We calculated the transverse speed of sound, band gap, volume per atom and density of 12 crystals of four elements with N12 as implemented in VASP, and the values are collected in the table.

```
crystal             transverse speed of sound (km/s)  band gap (eV)  volume per atom (Å³)  density (g/cm³)
Mg2ZnCdO4 (R-3m)                                 3.7            2.0                 10.15              5.9
BaSrTi2O6 (R3m)                                  3.1            2.2                 12.26              5.6
Rb2KNb3O9 (P3m1)                                 2.4            2.7                 13.24              5.3
AlAgSiS4 (I-4)                                   2.5            3.2                 21.54              3.2
LiGa2AgSe4 (I-4)                                 2.0            1.4                 23.84              5.0
LiAlCd2Se4 (I-42m)                               1.9            1.7                 25.57              4.7
AlCd2AuSe4 (I-42m)                               1.7            0.3                 26.13              6.1
AlCd2AgSe4 (I-42m)                               1.8            0.9                 26.30              5.3
Mg2InAgSe4 (I-42m)                               1.8            1.3                 26.63              4.6
LiIn3P2Te2 (P-4m2)                               1.9            0.8                 28.35              4.9
In3AuP2Te2 (P-4m2)                               1.9            0.0                 28.74              6.2
Ca2InAgSe4 (I-42m)                               1.1            1.4                 30.96              4.1
```

With 3.7 km/s, Mg2ZnCdO4 showed the highest transverse speed of sound of all entries. At the other end, the transverse speed of sound of Ca2InAgSe4 was 1.1 km/s. Crystals with a higher transverse speed of sound generally had a smaller volume per atom, although the trend was not strict. The trend was broken by In3AuP2Te2 and AlCd2AuSe4: although the transverse speed of sound was higher for In3AuP2Te2 (1.9 km/s) than for AlCd2AuSe4 (1.7 km/s), the volume per atom of In3AuP2Te2 was larger, at 28.74 Å³ against 26.13 Å³.